# Crystals that contain selenium: formation energy and volume per atom

Table contents: formation energy and volume per atom of 8 crystals that contain selenium, from MACE-MPA-0+D3(BJ) calculations performed with MACE.

```
crystal	formation energy (eV/atom)	volume per atom (Å³)
W4SeS7 (Cm)	-0.906	18.157
Mo2SeS3 (P2_1/m)	-0.914	18.346
ZrHf2SnSe8 (I-42m)	-0.946	23.540
Sn6Se11S (Cm)	-0.424	25.543
BiSb6AsSe12 (Pm)	-0.300	26.004
AlIn7Te2Se3S3 (P3m1)	-0.476	29.349
BiSb3Te4Se2 (Pm)	-0.241	30.480
Ba4Te3Se (Pm-3m)	-1.834	41.051
```

- Ba4Te3Se has the largest volume per atom in the table (41.051 Å³), and W4SeS7 has the smallest volume per atom (18.157 Å³).
- The data give no consistent trend linking volume per atom to formation energy.
- The 3 crystals that contain tellurium have a mean volume per atom of 33.627 Å³, against 22.318 Å³ for the remainder.